### Computed density, mean nearest-neighbour distance and formation energy for a set of crystals that contain silicon

We report the density, mean nearest-neighbour distance and formation energy of 8 crystals that contain silicon, calculated at the r2SCAN+rVV10 level with the unnamed code. The mean atomic mass requires no calculation, as it is fixed by the chemical formula.

<table>
<tr><th>crystal</th><th>mean atomic mass (u)</th><th>density (g/cm³)</th><th>mean nearest-neighbour distance (Å)</th><th>formation energy (eV/atom)</th></tr>
<tr><td>Pd2Pt2SiGe (Cm)</td><td>117.29</td><td>12.33</td><td>2.446</td><td>-0.56</td></tr>
<tr><td>Hf3Co2Si3 (Cmcm)</td><td>92.20</td><td>10.32</td><td>2.427</td><td>-0.84</td></tr>
<tr><td>PdPtSi2 (Pmc2_1)</td><td>89.42</td><td>10.03</td><td>2.422</td><td>-0.61</td></tr>
<tr><td>ZnCd2Co6Si3 (Cmmm)</td><td>60.67</td><td>8.57</td><td>2.397</td><td>-0.15</td></tr>
<tr><td>SiPbBi2 (R3m)</td><td>163.31</td><td>7.94</td><td>2.814</td><td>0.36</td></tr>
<tr><td>Si2Pb3C (I-4m2)</td><td>114.96</td><td>7.43</td><td>2.519</td><td>0.87</td></tr>
<tr><td>NbSi6C7 (R3m)</td><td>24.68</td><td>3.78</td><td>1.902</td><td>-0.22</td></tr>
<tr><td>CaMgSi2O6 (C2/c)</td><td>21.65</td><td>3.31</td><td>1.727</td><td>-3.25</td></tr>
</table>

On the whole, the data show a positive tendency, with a higher mean atomic mass mostly found alongside a larger mean nearest-neighbour distance. Comparing Si2Pb3C with Pd2Pt2SiGe illustrates a departure from the trend. With a mean nearest-neighbour distance of 2.519 Å against 2.446 Å, Si2Pb3C might be expected to follow the pattern, yet its mean atomic mass of 114.96 u is lower than the 117.29 u found for Pd2Pt2SiGe.